Density, volume per atom and formation energy across crystals that contain lead

What follows is a table of 13 crystals that contain lead. The density, volume per atom and formation energy in it were calculated at the WC level with GPAW 26.7.0. The mean atomic mass is listed for reference. It is fixed by the composition, not computed. These numbers do not show which of the crystals can be made. Some of them have so far only been described on paper.

| crystal | structure | density (g/cm³) | mean atomic mass (u) | volume per atom (Å³) | formation energy (eV/atom) |
|---|---|---|---|---|---|
| SrGe2PbO6 | Fm-3m | 7.9 | 53.61 | 11.24 | -1.86 |
| SrCu4PbO4 | I-4m2 | 7.0 | 61.30 | 14.50 | -1.00 |
| Fe6SiPb | R-3m | 9.6 | 71.29 | 12.31 | 0.05 |
| Sc2Pd2Pb | P4/mbm | 8.9 | 101.99 | 19.09 | -0.80 |
| CdPbSe2 | P-4m2 | 6.0 | 119.39 | 33.12 | -0.37 |
| IrPbAsP | P3m1 | 8.8 | 126.33 | 23.74 | 0.04 |
| CoPb | CsCl type | 12.9 | 133.07 | 17.12 | 0.55 |
| PbSe | CsCl type | 9.4 | 143.09 | 25.38 | -0.33 |
| Pb3TeSeS | P3m1 | 8.2 | 143.37 | 28.93 | -0.47 |
| CdPbTe2 | Pmn2_1 | 7.7 | 143.70 | 30.89 | -0.28 |
| PbTe | Cmcm | 8.2 | 167.40 | 33.76 | -0.32 |
| PbTe | P6_3/mmc | 6.7 | 167.40 | 41.28 | -0.22 |
| BaPbBi2 | P4/mmm | 9.7 | 190.62 | 32.60 | -0.50 |

- There is a general tendency for the volume per atom to be larger when the mean atomic mass is higher, but it is a tendency, not a strict rule.
- For PbSe and CdPbSe2, the mean atomic mass is 143.09 u and 119.39 u, and the volume per atom is 25.38 Å³ and 33.12 Å³. Here the crystal with the higher mean atomic mass has the smaller volume per atom, against the tendency.
- The largest volume per atom in the table belongs to PbTe (P6_3/mmc) (41.28 Å³). The smallest belongs to SrGe2PbO6 (11.24 Å³).